## Calculated density of states near the Fermi level and change in volume per atom for point defects in crystals that contain niobium

For 12 point defects in crystals that contain niobium, the density of states near the Fermi level and change in volume per atom were calculated with PBE using Quantum ESPRESSO, and the results are collected below.

<table>
<tr><th>crystal</th><th>crystal structure</th><th>defect</th><th>DOS within 0.4 eV of the Fermi level (states/eV per atom)</th><th>change in volume (%)</th></tr>
<tr><td>NbN</td><td>WC type</td><td>O-doped, +1.5% biaxial strain in the (0001) plane, cell of 36 atoms</td><td>0.1</td><td>0.2</td></tr>
<tr><td>Nb2WMo</td><td>P2/m</td><td>6.25% Sc</td><td>0.8</td><td>0.4</td></tr>
<tr><td>TiNb3C2N2</td><td>P3m1</td><td>5.56% Hf</td><td>0.5</td><td>0.5</td></tr>
<tr><td>TiNb3Al2C2</td><td>P3m1</td><td>B-doped, cell of 32 atoms</td><td>0.4</td><td>0.7</td></tr>
<tr><td>Nb2W3Mo2</td><td>Fmm2</td><td>25% Ta</td><td>0.6</td><td>0.9</td></tr>
<tr><td>HfTa2NbC4</td><td>Cmmm</td><td>12.5% Zr</td><td>0.3</td><td>0.9</td></tr>
<tr><td>NbW3B4</td><td>Amm2</td><td>N-doped, cell of 24 atoms</td><td>0.4</td><td>1.1</td></tr>
<tr><td>TaNbC2</td><td>P-3m1</td><td>16.7% Zr</td><td>0.3</td><td>1.2</td></tr>
<tr><td>Ta3Nb2C5</td><td>I4/mmm</td><td>20% B</td><td>0.3</td><td>1.6</td></tr>
<tr><td>Hf3Nb3C5</td><td>Cm</td><td>20% B</td><td>0.3</td><td>1.6</td></tr>
<tr><td>Ti7NbC4</td><td>R3m</td><td>25% Cl</td><td>0.7</td><td>5.5</td></tr>
<tr><td>Ta2Nb2CN3</td><td>P3m1</td><td>25% Bi</td><td>0.4</td><td>7.2</td></tr>
</table>

Ta2Nb2CN3 with 25% Bi has the largest change in volume per atom in the table, at 7.2 %, and O-doped NbN the smallest, at 0.2 %. No clear link between the density of states near the Fermi level and the change in volume per atom shows up in these results.